### Calculated values of electron affinity, ionisation energy and band gap for films that contain aluminium

The table lists the electron affinity, ionisation energy and band gap of 7 films that contain aluminium, calculated with optB88-vdW in CP2K 2026.2. All crystal structures had been relaxed with r2SCAN before these calculations.

<table>
<tr><th>crystal</th><th>crystal structure</th><th>film</th><th>electron affinity (eV)</th><th>ionisation energy (eV)</th><th>band gap (eV)</th></tr>
<tr><td>AlGa3As2P2(010)</td><td>Cm</td><td>5.9 Å</td><td>5.05</td><td>5.52</td><td>0.47</td></tr>
<tr><td>Al4GaAs5(010)</td><td>Cm</td><td>6.0 Å</td><td>5.04</td><td>5.52</td><td>0.48</td></tr>
<tr><td>Al4PN3(11-20)</td><td>P3m1</td><td>6.5 Å</td><td>3.55</td><td>5.14</td><td>1.59</td></tr>
<tr><td>Al3In2P5(11-20)</td><td>R3m</td><td>6.0 Å</td><td>4.97</td><td>5.68</td><td>0.71</td></tr>
<tr><td>Sc3AlN4(11-20)</td><td>R-3m</td><td>7.7 Å</td><td>3.38</td><td>3.68</td><td>0.30</td></tr>
<tr><td>AlGa2SbAs2(100)</td><td>I-4m2</td><td>8.2 Å</td><td>4.10</td><td>4.90</td><td>0.80</td></tr>
<tr><td>Al2GaAsP2(11-20)</td><td>P3m1</td><td>5.9 Å</td><td>5.11</td><td>5.66</td><td>0.55</td></tr>
</table>

Among these crystals, the band gap reached its maximum of 1.59 eV for Al4PN3(11-20) and its minimum of 0.30 eV for Sc3AlN4(11-20). No clear relation between the band gap and the electron affinity was found in this table.